Listed below are 11 crystals that contain platinum together with their mean nearest-neighbour distance and density. These values were obtained from PW91 calculations in GPAW. The mean atomic mass is not a calculated result. It follows directly from the chemical formula.

| crystal | structure | mean nearest-neighbour distance (Å) | mean atomic mass (u) | density (g/cm³) |
|---|---|---|---|---|
| Rb4PdPtF12 | R-3m | 2.209 | 48.4 | 4.27 |
| NiPtRuSi6 | P3m1 | 2.406 | 58.2 | 6.39 |
| CoPtO2 | R-3m | 1.940 | 71.5 | 11.25 |
| Al2Pt | antifluorite | 2.576 | 83.0 | 7.86 |
| Al2PtRh | P4/mmm | 2.637 | 88.0 | 10.27 |
| AlNiPt | I4mm | 2.503 | 93.6 | 11.67 |
| Pt2Si3 | P-3m1 | 2.500 | 94.9 | 9.58 |
| PtMo3 | Cu3Au type | 2.804 | 120.7 | 12.86 |
| CuAgPt | P3m1 | 2.682 | 122.2 | 13.37 |
| YPtSb | half-Heusler | 2.863 | 135.2 | 9.33 |
| Pt2Ge | P6_3/mmc | 2.596 | 154.3 | 15.98 |

The mean nearest-neighbour distance ranges from 1.940 Å for CoPtO2 to 2.863 Å for YPtSb. As a rule, though not without exceptions, the crystals with the higher mean atomic mass are also those with the larger mean nearest-neighbour distance. The tendency is not followed by Pt2Ge and PtMo3. Here Pt2Ge has the higher mean atomic mass, 154.3 u compared with 120.7 u, while its mean nearest-neighbour distance of 2.596 Å is smaller than the value of 2.804 Å for PtMo3. Volumes calculated with PW91 tend to be slightly larger than measured ones, so the densities are slightly too low.